The table below holds degree of spin polarisation near the Fermi level and elastic constant C11 for 8 crystals that contain nickel. All values were calculated with PBEsol using VASP.

| crystal | degree of spin polarisation (%) | C11 (GPa) |
|---|---|---|
| Co3Ni (P4/mmm) | 72.10 | 430 |
| Co2NiPt (P4/mmm) | 63.75 | 348 |
| NiCu (P4/mmm) | 58.97 | 319 |
| ZnNiPt2 (P4/mmm) | 0.50 | 311 |
| NiPd (P-3m1) | 74.10 | 302 |
| FeNiPd2 (P4/mmm) | 64.34 | 284 |
| Ni7Sb (Fm-3m) | 52.46 | 269 |
| Fe2Ni (antifluorite) | 72.05 | 180 |

Of all entries, Co3Ni has the highest elastic constant C11 and Fe2Ni the lowest (430 GPa and 180 GPa). Degree of spin polarisation near the Fermi level versus elastic constant C11: no discernible pattern.